Band gaps of crystals of two elements

The following 9 crystals of two elements are listed with their band gaps, as calculated with DD-r2SCANH in the unnamed program. Before these calculations, the structures were relaxed with a different method, r2SCAN+D3(BJ). The mean atomic mass in the table is not a result of the calculations but follows directly from the chemical formula.

```
crystal	mean atomic mass (u)	band gap (eV)
Bi2Te3 (R-3m)	160	0.849
Bi2Se3 (R-3m)	131	0.864
SiTe2 (Ibam)	94	1.071
MoSe2 (P6_3/mmc)	85	1.318
MoS2 (P6_3/mmc)	53	1.395
SeC (Pnma)	45	4.787
SiS2 (Ibam)	31	4.822
V2O5 (P2_1/m)	26	3.158
H11C19 (P2_1/c)	8	2.366
```

Among these crystals, the band gap is largest for SiS2 and smallest for Bi2Te3, at 4.822 eV and 0.849 eV respectively. There is a tendency for the mean atomic mass to be lower where the band gap is larger. One counterexample is SeC, whose band gap of 4.787 eV is larger than that of H11C19 (2.366 eV), although its mean atomic mass, 45 u, is higher than the 8 u of H11C19.